We calculated the mean nearest-neighbour distance, bulk modulus and Young's modulus of 15 crystals that contain silicon with HSE06 in VASP. The table collects the results.

| crystal | structure | mean nearest-neighbour distance (Å) | bulk modulus (GPa) | Young's modulus (GPa) |
|---|---|---|---|---|
| Ga2SiSe | I-42d | 2.4290 | 61.8 | 94.33 |
| SiSn | P6_3mc | 2.5958 | 65.4 | 107.85 |
| Ga4Si2SeS | I-4 | 2.4126 | 66.8 | 97.89 |
| MgSiAs2 | I-42d | 2.4210 | 66.8 | 84.07 |
| GaInCdSiAs4 | I-4 | 2.4449 | 66.9 | 94.23 |
| ZrSiSe4 | I4_1/amd | 2.3475 | 72.4 | 90.63 |
| ZrSiS4 | I4_1/amd | 2.1998 | 88.4 | 113.31 |
| Nb4Co4SiGe3 | P-43m | 2.4241 | 209.7 | 297.40 |
| Nb2Co2SiGe | P-4m2 | 2.4189 | 212.4 | 303.32 |
| NbCoSi | half-Heusler | 2.4078 | 216.7 | 313.63 |
| SiGeSn2O8 | I-4m2 | 1.7484 | 219.4 | 231.47 |
| ZrSiO4 | I4_1/amd | 1.7075 | 228.7 | 279.68 |
| Hf2SiGeO8 | I-4m2 | 1.7502 | 233.3 | 277.96 |
| TaIrSi | half-Heusler | 2.5548 | 237.3 | 266.17 |
| CaSiO3 | cubic perovskite | 1.9328 | 246.9 | 415.07 |

The crystals with a higher bulk modulus mostly also have a higher Young's modulus. ZrSiSe4 runs against this tendency: its bulk modulus is higher than that of SiSn (72.4 GPa vs. 65.4 GPa), but its Young's modulus is lower (90.63 GPa vs. 107.85 GPa).